For this report I calculated the ionisation energy, minimum direct gap and electron affinity of 8 films that contain gallium with PBEsol, using SIESTA, and the results are collected in the table. The crystal structures used here had already been relaxed with r2SCAN.

```
crystal               crystal structure    film  ionisation energy (eV)  minimum direct gap (eV)  electron affinity (eV)
Ga2PN(11-20)                       P3m1   5.3 Å                   5.313                     1.24                     4.3
ScAl2GaO6(10-10)                  P-3m1  10.9 Å                   6.060                     2.48                     3.6
Al2Ga3SbAs3N3(10-10)               P31m   5.1 Å                   4.469                     0.55                     4.0
ScGaN2(11-20)                      P3m1   6.7 Å                   4.269                     2.12                     2.2
AlGa2As3(010)                      Imm2  12.1 Å                   5.061                     1.46                     4.1
AlGa2N3(100)                     Cmc2_1   9.5 Å                   5.868                     2.30                     3.6
Ga2InSb3(010)                      Imm2  20.2 Å                   4.387                     0.41                     4.0
AlGaIn4N6(010)                       Cm   5.1 Å                   4.663                     0.26                     4.4
```

As far as I can see, the electron affinity tends to be smaller where the minimum direct gap is larger, with some exceptions. I noticed at least one case that does not fit. With 1.24 eV, the minimum direct gap of Ga2PN(11-20) is larger than the 0.41 eV of Ga2InSb3(010), but the electron affinity of Ga2PN(11-20) is larger, at 4.3 eV against 4.0 eV. I found the largest electron affinity for AlGaIn4N6(010), at 4.4 eV, while the smallest belongs to ScGaN2(11-20), at 2.2 eV.